Computed band gap and volume per atom across crystals of space group P-43m that contain sulfur

For 7 crystals of space group P-43m that contain sulfur, the band gap and volume per atom were calculated in VASP at the PBE level and are listed below.

| crystal | band gap (eV) | volume per atom (Å³) |
|---|---|---|
| Ge3PS4 | 0.0 | 33.7 |
| TaVTl6S8 | 2.0 | 29.2 |
| HfWS4 | 0.0 | 25.4 |
| Mg3ZnS4 | 2.9 | 22.4 |
| Be4Te3S | 1.9 | 20.5 |
| Zn4S | 0.0 | 18.6 |
| Be3NiS4 | 0.0 | 15.0 |

Volume per atom ranges from 15.0 Å³ for Be3NiS4 up to 33.7 Å³ for Ge3PS4. Sorting by band gap does not bring the volumes per atom into any recognisable pattern.